# Table of effective electron mass, density, lattice parameter a and effective hole mass for crystals with the rock-salt structure

Values of effective electron mass, density, lattice parameter a and effective hole mass for 13 crystals with the rock-salt structure. They were calculated in CP2K with PBE.

```
crystal  electron mass (mₑ)  density (g/cm³)   a (Å)  hole mass (mₑ)
SrTe                    0.3             4.67  6.7366            0.34
PbTe                    0.1             7.85  6.5686            0.12
BaS                     0.4             4.13  6.4438            0.53
PbSe                    0.1             7.82  6.2406            0.11
NaBr                    0.3             3.06  6.0691            1.07
GeTe                    0.1             6.10  6.0197            0.03
PbS                     0.1             7.30  6.0169            0.12
CaS                     0.4             2.54  5.7325            0.50
AgCl                    0.3             5.31  5.6378            0.73
MgSe                    0.3             4.01  5.5517            0.34
SrO                     0.5             4.87  5.2307            0.83
LiCl                    0.5             2.05  5.1635            1.19
CaO                     0.6             3.27  4.8457            0.85
```

The effective hole mass of LiCl is 1.19 mₑ, the largest here. The effective hole mass of GeTe is 0.03 mₑ, the smallest here. A larger effective electron mass mostly goes with a larger effective hole mass in this table. Compare BaS with NaBr. BaS has the larger effective electron mass (0.4 mₑ against 0.3 mₑ), but its effective hole mass is smaller (0.53 mₑ against 1.07 mₑ). Crystals that contain lead number 3. On average their effective hole mass is 0.12 mₑ. For the remaining crystals it is 0.64 mₑ. Down one group: PbS 0.12 mₑ, PbSe 0.11 mₑ, PbTe 0.12 mₑ. The effective hole mass does not change in one direction. With PBE, expect slightly large volumes and slightly low densities compared with measurement.